Calculations with PBEsol in VASP provided the ionisation energy, electron affinity, mean nearest-neighbour distance and surface energy of the 6 films that contain cadmium in the table.

| crystal | crystal structure | film | ionisation energy (eV) | electron affinity (eV) | mean nearest-neighbour distance (Å) | surface energy (J/m²) |
|---|---|---|---|---|---|---|
| Cd5TeSe2S2(100) | Imm2 | 8.6 Å | 5.73 | 4.2 | 2.5476 | 0.325 |
| V2CdO6(010) | C2/m | 5.4 Å | 7.61 | 4.9 | 1.7416 | 0.407 |
| Cd2Pb3Se5(010) | C2/m | 12.0 Å | 4.61 | 3.8 | 2.7939 | 0.229 |
| ZnCd4Te5(11-20) | R3m | 9.1 Å | 5.28 | 3.8 | 2.7188 | 0.255 |
| Zn2CdSeS2(100) | Imm2 | 5.9 Å | 5.76 | 3.9 | 2.3470 | 0.459 |
| CdS(001) | rock salt | 16.2 Å | 5.16 | 5.0 | 2.6655 | 0.382 |

A larger mean nearest-neighbour distance is mostly accompanied by a lower surface energy in this table. Compared with V2CdO6(010), Zn2CdSeS2(100) has a larger mean nearest-neighbour distance (2.3470 Å against 1.7416 Å) and nevertheless a higher surface energy (0.459 J/m² against 0.407 J/m²). A mean surface energy of 0.389 J/m² is found for the 3 crystals that contain sulfur, and one of 0.297 J/m² for the rest. The surface energy ranges from 0.229 J/m² for Cd2Pb3Se5(010) to 0.459 J/m² for Zn2CdSeS2(100).